**Calculated effective electron mass, lattice thermal conductivity at 300 K and Young's modulus of crystals of three elements**

Below are 9 crystals of three elements. For each one the effective electron mass, lattice thermal conductivity at 300 K and Young's modulus were calculated with PBEsol, using VASP.

| crystal | structure | electron mass (mₑ) | lattice thermal conductivity at 300 K (W/(m K)) | Young's modulus (GPa) |
|---|---|---|---|---|
| Ca2PI | R-3m | 0.43 | 2 | 57 |
| LiMgSb | P6_3mc | 0.29 | 3 | 43 |
| Li8SeS3 | Pm-3m | 0.39 | 8 | 75 |
| Al6P5N | P31m | 0.38 | 43 | 127 |
| Zn2TeS | P3m1 | 0.11 | 9 | 70 |
| Mg2SiO4 | spinel | 0.39 | 31 | 294 |
| CaMg3S4 | Pm-3m | 0.34 | 8 | 121 |
| ZnCd2Te3 | I-4m2 | 0.06 | 5 | 44 |
| GaInN2 | Pmc2_1 | 0.07 | 70 | 194 |

There is a trend. A higher lattice thermal conductivity at 300 K tends to go with a higher Young's modulus. The trend has exceptions. One is Zn2TeS. Its lattice thermal conductivity at 300 K is 9 W/(m K), above the 8 W/(m K) of CaMg3S4. But its Young's modulus, 70 GPa, is lower than the 121 GPa of CaMg3S4. GaInN2 has the highest lattice thermal conductivity at 300 K in the table, 70 W/(m K). The lowest lattice thermal conductivity at 300 K belongs to Ca2PI, with 2 W/(m K).